The table lists the lattice parameter b and volume per atom of 14 crystals of space group Pmn2_1 that contain germanium, all calculated with PBE in SIESTA 5.4.2.

| crystal | b (Å) | volume per atom (Å³) |
|---|---|---|
| CoNiGe2 | 5.4318 | 13.588 |
| CoPdSiGe | 5.5894 | 14.250 |
| NiIrSiGe | 5.3825 | 14.364 |
| NiPdSiGe | 5.6481 | 14.581 |
| NiPtSiGe | 5.5617 | 14.790 |
| CoPdGe2 | 5.6689 | 15.063 |
| PdRuSiGe | 5.7725 | 15.108 |
| NiIrGe2 | 5.4323 | 15.161 |
| NiPdGe2 | 5.7053 | 15.438 |
| NiPtGe2 | 5.6220 | 15.634 |
| PdRuGe2 | 5.8416 | 15.880 |
| PdPtSiGe | 5.8060 | 16.146 |
| PdPtGe2 | 5.8571 | 16.961 |
| ZrPtGe2 | 6.2948 | 18.284 |

Taken over the whole table, a larger lattice parameter b is mostly found together with a larger volume per atom. With a volume per atom of 15.161 Å³, NiIrGe2 exceeds NiPdSiGe (14.581 Å³) in this respect, yet the lattice parameter b of NiIrGe2, 5.4323 Å, is smaller than that of NiPdSiGe, 5.6481 Å. The 7 crystals that contain nickel have a mean lattice parameter b of 5.5405 Å, the others one of 5.8329 Å. At 6.2948 Å, the lattice parameter b of ZrPtGe2 is the largest in the set. That of NiIrSiGe, 5.3825 Å, is the smallest.